**Crystals of space group Cmcm: transverse speed of sound and mean nearest-neighbour distance**

The table below lists the transverse speed of sound and mean nearest-neighbour distance of 12 crystals of space group Cmcm, calculated with rigid-ion Morse in LAMMPS 22 Jul 2025.

| crystal | transverse speed of sound (km/s) | mean nearest-neighbour distance (Å) |
|---|---|---|
| Al2SnO5 | 4.17 | 1.836 |
| ZnGe2O5 | 3.97 | 1.823 |
| MgZr2O5 | 3.99 | 2.039 |
| BaSrZrO4 | 3.24 | 2.229 |
| MgGe2O5 | 4.27 | 1.825 |
| ZrAl2O5 | 4.27 | 1.868 |
| Ba2SrO3 | 2.25 | 2.664 |
| BaCaZr2O6 | 4.12 | 2.196 |
| Sc2SnO5 | 3.97 | 2.028 |
| BaSr2O3 | 2.46 | 2.596 |
| Li4SnO4 | 3.16 | 1.956 |
| Li4SiO4 | 4.30 | 1.780 |

Crystals with a larger mean nearest-neighbour distance tend to have a lower transverse speed of sound, although the relation is not strict. ZrAl2O5 departs from this tendency: its mean nearest-neighbour distance is larger than that of ZnGe2O5 (1.868 Å against 1.823 Å), yet its transverse speed of sound is higher (4.27 km/s against 3.97 km/s). Although the mean nearest-neighbour distance of BaSrZrO4 (2.229 Å) is close to that of BaCaZr2O6 (2.196 Å), the two differ markedly in transverse speed of sound, with 3.24 km/s and 4.12 km/s.